## Ionisation energy and band gap in films that contain oxygen

Values of ionisation energy and band gap are given for 10 films that contain oxygen. All were obtained from r2SCAN calculations performed with VASP 6.6.1. Structural relaxation preceded these calculations and was performed with PBE.

| crystal | crystal structure | film | ionisation energy (eV) | band gap (eV) |
|---|---|---|---|---|
| HfTa2O6(10-10) | P-3m1 | 6.3 Å | 4.99 | 0.193 |
| TiWO4(001) | P2_1/c | 9.9 Å | 5.07 | 0.416 |
| V2Mn2O7(110) | C2/m | 10.2 Å | 6.00 | 1.111 |
| Ta2O5(010) | Cmmm | 13.1 Å | 5.90 | 1.303 |
| GeO2(001) | Pa-3 | 4.8 Å | 7.87 | 1.554 |
| SnSiO4(010) | Cmmm | 6.5 Å | 7.88 | 2.014 |
| SnO2(110) | I-42d | 6.2 Å | 8.08 | 2.087 |
| ZrO2(100) | P4_2/nmc | 9.1 Å | 5.30 | 3.325 |
| AlGaO3(100) | – | 12 Å, Al at the surface | 7.17 | 3.626 |
| HfGeO4(001) | I4_1/a | 10.6 Å | 7.93 | 4.082 |

- The band gap is largest for HfGeO4(001), at 4.082 eV, and smallest for HfTa2O6(10-10), at 0.193 eV.
- A higher ionisation energy tends to accompany a larger band gap, though not in every case.
- Although GeO2(001) has a higher ionisation energy than ZrO2(100) (7.87 eV and 5.30 eV), its band gap of 1.554 eV is smaller than the 3.325 eV of ZrO2(100).
- GeO2(001) and HfGeO4(001) have nearly the same ionisation energy (7.87 eV and 7.93 eV) but clearly different values of band gap (1.554 eV and 4.082 eV).